### The maximum gap near the Fermi level, change in volume per atom, substitution energy and distance to the site's neighbours of point defects in crystals that contain gallium

Below are calculated values for 11 point defects in crystals that contain gallium. The table gives the maximum gap near the Fermi level, change in volume per atom, substitution energy and distance to the site's neighbours, computed with PBE+D3(BJ) in VASP.

```
crystal	crystal structure	defect	max. gap near the Fermi level (eV)	change in volume (%)	substitution energy (eV)	mean distance to neighbours (Å)
GaInSeS	R3m	I-doped, cell of 28 atoms	0.69	2.25	1.28	2.8250
GaInS2	P6_3mc	Pb-doped, cell of 32 atoms	0.36	1.46	1.58	2.7005
GaAlAs2	P-4m2	Cd-doped, cell of 32 atoms	0.87	1.18	1.46	2.5866
Ga3InTeSe3	P3m1	Br-doped, cell of 32 atoms	0.38	0.13	0.32	2.8080
GaS	P6_3/mmc	Ge-doped, −2.25% biaxial strain in the (0001) plane, cell of 32 atoms	0.93	0.04	1.84	2.4186
GaInSe2	P-6m2	Si-doped, cell of 32 atoms	0.23	0.04	1.56	2.3990
Ga2TeSe	R3m	Bi-doped, −1% biaxial strain in the (0001) plane, cell of 28 atoms	0.32	-0.34	1.38	2.6933
GaSe	R3m	S-doped, cell of 28 atoms	0.83	-0.85	-0.30	2.3616
Ga2In2TeSe3	P3m1	As-doped, cell of 32 atoms	0.21	-1.14	1.44	2.6012
GaIn3S4	P3m1	Al-doped, cell of 32 atoms	0.95	-1.27	-0.77	2.3987
Ga4Se3S	P3m1	P-doped, cell of 32 atoms	0.53	-1.32	1.51	2.3134
```

I-doped GaInSeS has the largest distance to the site's neighbours in the table, 2.8250 Å. P-doped Ga4Se3S has the smallest, 2.3134 Å. The distance to the site's neighbours and the change in volume per atom tend to rise together. A larger distance to the site's neighbours usually comes with a larger change in volume per atom. As-doped Ga2In2TeSe3 and Si-doped GaInSe2 break the tendency. With 2.6012 Å, As-doped Ga2In2TeSe3 has a larger distance to the site's neighbours than Si-doped GaInSe2, which has 2.3990 Å. Yet the change in volume per atom of As-doped Ga2In2TeSe3, -1.14 %, is smaller than that of Si-doped GaInSe2, 0.04 %. Bi-doped Ga2TeSe and Cd-doped GaAlAs2 form one more exception. The distance to the site's neighbours is larger for Bi-doped Ga2TeSe (2.6933 Å) than for Cd-doped GaAlAs2 (2.5866 Å). The change in volume per atom, however, is smaller for Bi-doped Ga2TeSe. It is -0.34 %, compared with 1.18 % for Cd-doped GaAlAs2. Each defect is neutral. Its energy is given for atoms exchanged with the pure elements.